**Computed density, formation energy and lattice parameter a across crystals of space group P4/m that contain carbon**

Below are 8 crystals of space group P4/m that contain carbon with their density, formation energy and lattice parameter a, as calculated in MACE 0.3.16 with MACE-MPA-0.

```
crystal   density (g/cm³)  formation energy (eV/atom)   a (Å)
CaMnB4C4              3.0                      0.0410  5.2998
CaTaB4C4              5.8                     −0.0677  5.2858
CaTiB4C4              3.2                     −0.1909  5.2750
CaHfB4C4              5.5                     −0.2963  5.2948
CaZrB4C4              3.9                     −0.3227  5.3010
LaScB4C4              4.4                     −0.3851  5.3384
LaYB4C4               4.9                     −0.4788  5.3661
LaNdB4C4              5.5                     −0.4850  5.3708
```

Of all crystals in the table, LaNdB4C4 has the largest lattice parameter a (5.3708 Å) and CaTiB4C4 the smallest lattice parameter a (5.2750 Å). There is a rough trend that the lattice parameter a is smaller where the formation energy is higher. CaMnB4C4 and CaTiB4C4 do not follow this. The formation energy of CaMnB4C4 is higher (0.0410 eV/atom versus −0.1909 eV/atom), but its lattice parameter a of 5.2998 Å is larger than the 5.2750 Å of CaTiB4C4. The mean lattice parameter a is 5.2913 Å for the 5 crystals that contain calcium and 5.3584 Å for all other crystals in the table. Replacing one element by the next one down its group does not shift the lattice parameter a consistently (CaTiB4C4 5.2750 Å, CaZrB4C4 5.3010 Å, CaHfB4C4 5.2948 Å).